Calculations with PBEsol in VASP gave the formation energy, density and mean nearest-neighbour distance of 10 crystals of space group Imm2, which are collected in this table. The mean atomic mass was obtained from the formula of each crystal, not from the calculations.

```
crystal     mean atomic mass (u)  formation energy (eV/atom)  density (g/cm³)  mean nearest-neighbour distance (Å)
TaNbV2O8                   41.98                       -2.66             6.44                                1.964
BaSrZr2O6                  50.34                       -3.39             5.87                                2.195
Al2WB2                     51.88                        0.12             6.94                                2.032
Zn5SeS4                    53.41                       -0.78             4.47                                2.330
ZrHfNb2Si8                 56.68                       -0.59             6.12                                2.534
Ga2In3AsN4                 61.49                       -0.09             6.48                                2.104
Zn2SnSeS2                  65.43                       -0.43             5.67                                2.565
Ge2SnSeS2                  67.84                       -0.30             5.22                                2.668
CdHg2Se3                  125.08                       -0.32             7.22                                2.647
BiSb3Te5Se                129.12                       -0.02             7.10                                3.057
```

Crystals with a higher mean atomic mass mostly had a larger mean nearest-neighbour distance as well. One counterexample was Ga2In3AsN4, whose mean atomic mass of 61.49 u was higher than that of Zn5SeS4, at 53.41 u. Its mean nearest-neighbour distance, 2.104 Å, was nevertheless smaller than the 2.330 Å found for Zn5SeS4. The calculated mean nearest-neighbour distance was largest for BiSb3Te5Se (3.057 Å) and smallest for TaNbV2O8 (1.964 Å).